Crystals of four elements: formation energy and band gap on the k-point mesh

Listed below are 13 crystals of four elements with their formation energy and band gap on the k-point mesh, as obtained from PBE+U calculations in VASP. Zero stands for any gap under 0.1 eV.

```
crystal,formation energy (eV/atom),gap on the k-point mesh (eV)
Sr2MnAs2O9 (C2/c),-2.33,0.19
VCuAg6F12 (R-3),-1.75,0.00
VNi3Ag2O8 (Cc),-1.15,0.00
Li4NiBiO6 (C2/c),-1.78,0.77
RbCoNiF6 (Imma),-2.50,1.34
Rb4Mn3ZnF12 (Im-3m),-2.97,3.17
CrAgAuO3 (C2/c),-1.15,0.00
Na6V2MnF18 (P1),-3.00,1.92
Ca7MnPt2O12 (R32),-2.62,2.18
Li3Cr2SbO6 (C2/m),-2.10,1.32
Sr2CaCr2O6 (I4/mmm),-2.79,0.65
Ba2MnCu2O5 (Cmmm),-1.94,0.00
K2NiHgF6 (Fm-3m),-2.44,1.98
```

The table shows a tendency for the band gap on the k-point mesh to be smaller in crystals whose formation energy is higher. An exception is K2NiHgF6: its formation energy is higher than that of Sr2CaCr2O6 (-2.44 eV/atom against -2.79 eV/atom), but its band gap on the k-point mesh is larger (1.98 eV against 0.65 eV). Averaged over the 3 crystals that contain silver, the band gap on the k-point mesh is 0.00 eV. Over the others it is 1.35 eV.